## The distance to the site's neighbours, density of states near the Fermi level and change in volume per atom of point defects in crystals that contain tungsten

For this report I calculated the distance to the site's neighbours, density of states near the Fermi level and change in volume per atom of 14 point defects in crystals that contain tungsten, using r2SCAN+D3(BJ) in VASP, and the results are gathered in the table below.

```json
[
  {"crystal": "VWSe2S2", "crystal structure": "P3m1", "defect": "12.5% P", "mean distance to neighbours (Å)": 2.3229, "DOS within 0.4 eV of the Fermi level (states/eV per atom)": 0.167, "change in volume (%)": -0.3},
  {"crystal": "NbW3Se6S2", "crystal structure": "P3m1", "defect": "P-doped, cell of 36 atoms", "mean distance to neighbours (Å)": 2.4021, "DOS within 0.4 eV of the Fermi level (states/eV per atom)": 0.298, "change in volume (%)": -0.5},
  {"crystal": "NbReW2S8", "crystal structure": "Pmm2", "defect": "Ta-doped, cell of 24 atoms", "mean distance to neighbours (Å)": 2.4438, "DOS within 0.4 eV of the Fermi level (states/eV per atom)": 0.352, "change in volume (%)": 1.4},
  {"crystal": "Ta2WMoS8", "crystal structure": "Pmm2", "defect": "12.5% Cl", "mean distance to neighbours (Å)": 2.5085, "DOS within 0.4 eV of the Fermi level (states/eV per atom)": 0.215, "change in volume (%)": -0.3},
  {"crystal": "TiWMoS6", "crystal structure": "P3m1", "defect": "4.17% As", "mean distance to neighbours (Å)": 2.5313, "DOS within 0.4 eV of the Fermi level (states/eV per atom)": 0.274, "change in volume (%)": -0.4},
  {"crystal": "TaNbW2Se8", "crystal structure": "Pmm2", "defect": "As-doped, cell of 24 atoms", "mean distance to neighbours (Å)": 2.5543, "DOS within 0.4 eV of the Fermi level (states/eV per atom)": 0.344, "change in volume (%)": -0.1},
  {"crystal": "W3MoTe4Se4", "crystal structure": "Pm", "defect": "12.5% Br", "mean distance to neighbours (Å)": 2.5962, "DOS within 0.4 eV of the Fermi level (states/eV per atom)": 0.255, "change in volume (%)": -1.0},
  {"crystal": "W3MoTe6S2", "crystal structure": "Pm", "defect": "8.33% Cl", "mean distance to neighbours (Å)": 2.7056, "DOS within 0.4 eV of the Fermi level (states/eV per atom)": 0.217, "change in volume (%)": -1.1},
  {"crystal": "W2Mo2Te5Se3", "crystal structure": "Pm", "defect": "20% Sb", "mean distance to neighbours (Å)": 2.7441, "DOS within 0.4 eV of the Fermi level (states/eV per atom)": 0.350, "change in volume (%)": -1.8},
  {"crystal": "NbWSe2S2", "crystal structure": "P-6m2", "defect": "12.5% Sb", "mean distance to neighbours (Å)": 2.8857, "DOS within 0.4 eV of the Fermi level (states/eV per atom)": 0.377, "change in volume (%)": 2.4},
  {"crystal": "Nb2W2Se7S", "crystal structure": "Pm", "defect": "7.14% Sb", "mean distance to neighbours (Å)": 2.9026, "DOS within 0.4 eV of the Fermi level (states/eV per atom)": 0.335, "change in volume (%)": 0.6},
  {"crystal": "NbW2MoS8", "crystal structure": "P-6m2", "defect": "3.12% Sb", "mean distance to neighbours (Å)": 2.9210, "DOS within 0.4 eV of the Fermi level (states/eV per atom)": 0.158, "change in volume (%)": 1.2},
  {"crystal": "TaWSeS3", "crystal structure": "P3m1", "defect": "16.7% Sb", "mean distance to neighbours (Å)": 2.9834, "DOS within 0.4 eV of the Fermi level (states/eV per atom)": 0.284, "change in volume (%)": 2.9},
  {"crystal": "Ta2W2TeS7", "crystal structure": "P3m1", "defect": "Bi-doped, cell of 36 atoms", "mean distance to neighbours (Å)": 3.1054, "DOS within 0.4 eV of the Fermi level (states/eV per atom)": 0.298, "change in volume (%)": 0.5}
]
```

The density of states near the Fermi level ranges from 0.158 states/eV per atom for NbW2MoS8 with 3.12% Sb up to 0.377 states/eV per atom for NbWSe2S2 with 12.5% Sb. The density of states near the Fermi level and the change in volume per atom do not appear to be related in any obvious way here. The mean density of states near the Fermi level is 0.245 states/eV per atom for the 6 crystals that contain molybdenum and 0.307 states/eV per atom for all the others.